This table covers 14 crystals of space group P6_3/mmc. For each, the minimum optical phonon frequency and minimum direct gap were computed with r2SCAN+D3(BJ). The unnamed code was used.

| crystal | min. optical phonon at Γ (cm⁻¹) | minimum direct gap (eV) |
|---|---|---|
| SnS2 | -116 | 0.6 |
| InSe | 17 | 0.9 |
| InCuO2 | 36 | 1.2 |
| MoSe2 | 26 | 1.5 |
| GaSe | 18 | 1.5 |
| WSe2 | 22 | 1.6 |
| MoS2 | 32 | 1.7 |
| WS2 | 26 | 1.9 |
| NaTaO2 | 63 | 2.0 |
| LiTaO2 | 58 | 2.1 |
| GaCuO2 | 52 | 2.3 |
| AlS | 27 | 2.7 |
| AlAgO2 | 45 | 3.1 |
| SrO | 125 | 3.1 |

Crystals with a larger minimum direct gap mostly have a higher minimum optical phonon frequency as well. This is a tendency, not a strict rule. WS2 is an exception. Its minimum direct gap is larger than that of InCuO2 (1.9 eV against 1.2 eV). Yet its minimum optical phonon frequency, 26 cm⁻¹, is lower than that of InCuO2, 36 cm⁻¹. Of these crystals, 6 contain oxygen. Their mean minimum direct gap is 2.3 eV. For the others, it is 1.6 eV. Some phonon frequencies in the table are listed as negative. These are imaginary frequencies, and they show that the structure is unstable in this form.